The table below gives the calculated density of states near the Fermi level, density and mean nearest-neighbour distance of 12 crystals that contain silicon, obtained with LDA in SIESTA 5.4.2. The mean atomic mass is not a calculated result but follows from the formula.

| crystal | structure | DOS within 0.2 eV of the Fermi level (states/eV per atom) | density (g/cm³) | mean atomic mass (u) | mean nearest-neighbour distance (Å) |
|---|---|---|---|---|---|
| Pt3Si2 | P-3m1 | 0.367 | 13.71 | 128.28 | 2.450 |
| Ta3NbSi4 | Pmm2 | 0.356 | 10.14 | 93.51 | 2.626 |
| Ru4SiGe | P4/mmm | 1.269 | 9.48 | 84.17 | 2.406 |
| CoRu3Si3Ge | Pm | 0.605 | 8.29 | 64.88 | 2.366 |
| Co2NiPtSi4 | Pm | 0.261 | 8.25 | 60.50 | 2.264 |
| SiPb2 | Imm2 | 0.182 | 7.50 | 147.49 | 2.718 |
| Ti3Co3Si2Ge | P-6 | 0.783 | 6.61 | 49.91 | 2.379 |
| Si3Ge2PbC2 | R3m | 0.207 | 5.93 | 57.59 | 2.148 |
| NbAlSiC | P-3m1 | 0.428 | 5.01 | 40.00 | 2.269 |
| Nb2Si3C5 | R3m | 0.248 | 4.72 | 33.01 | 1.941 |
| Si3Ge4Sn | P3m1 | 0.094 | 4.48 | 61.69 | 2.430 |
| Si2GeC2 | R3m | 0.213 | 4.12 | 30.56 | 1.954 |

SiPb2 has the largest mean nearest-neighbour distance in the table (2.718 Å), and Nb2Si3C5 the smallest mean nearest-neighbour distance (1.941 Å). On the whole, the mean nearest-neighbour distance is larger where the mean atomic mass is higher. One exception is Co2NiPtSi4, whose mean atomic mass of 60.50 u is higher than the 49.91 u of Ti3Co3Si2Ge, whilst its mean nearest-neighbour distance, 2.264 Å, is smaller than 2.379 Å. Si3Ge2PbC2 and NbAlSiC go against the tendency too. Although the mean atomic mass of Si3Ge2PbC2 (57.59 u) is higher than that of NbAlSiC (40.00 u), the mean nearest-neighbour distance of Si3Ge2PbC2 (2.148 Å) is smaller than that of NbAlSiC (2.269 Å).